### Density of states near the Fermi level and work function of films with (10-10) faces

Below are density of states near the Fermi level and work function of 13 films with (10-10) faces. We calculated them with the unnamed code at the r2SCAN+SOC level. All calculations start from structures relaxed with r2SCAN.

```
crystal             crystal structure    film  DOS within 0.2 eV of the Fermi level (states/eV per atom)  work function (eV)
Ti3Sn(10-10)                 P6_3/mmc  15.2 Å                                                      1.215               4.316
Zr3Ti3SiGe2(10-10)              P-62m  12.1 Å                                                      0.826               3.522
Ti3In3Ir2(10-10)                P-62m   6.3 Å                                                      0.768               4.319
Hf2AlN(10-10)                P6_3/mmc  13.7 Å                                                      0.525               3.913
ZrHfSn(10-10)                   P-62m  13.3 Å                                                      0.789               3.866
ThAlRh(10-10)                   P-62m  12.3 Å                                                      0.655               2.857
ZrTa2C3(10-10)                  P-3m1  11.0 Å                                                      0.261               4.491
Mo2C(10-10)                     P-31m   9.0 Å                                                      0.778               4.465
HfGaNi(10-10)                   P-62m   5.9 Å                                                      0.908               4.091
Zn5Au(10-10)                    P-62m  12.4 Å                                                      0.216               3.873
Ta2AlC(10-10)                P6_3/mmc  10.6 Å                                                      0.412               4.228
ZrS(10-10)                  NiAs type   8.7 Å                                                      0.765               3.390
Ta6Nb(10-10)                      R-3  10.6 Å                                                      1.214               4.407
```

- Of all entries, Ti3Sn(10-10) has the highest density of states near the Fermi level, 1.215 states/eV per atom. Zn5Au(10-10) has the lowest one, 0.216 states/eV per atom.
- Knowing the work function tells little about the density of states near the Fermi level here.
- Among the entries, 3 contain carbon. Their density of states near the Fermi level averages 0.484 states/eV per atom, while the other crystals average 0.788 states/eV per atom.
- Mo2C(10-10) has a work function of 4.465 eV and Ta6Nb(10-10) one of 4.407 eV. Their density of states near the Fermi level values, 0.778 states/eV per atom and 1.214 states/eV per atom, lie well apart.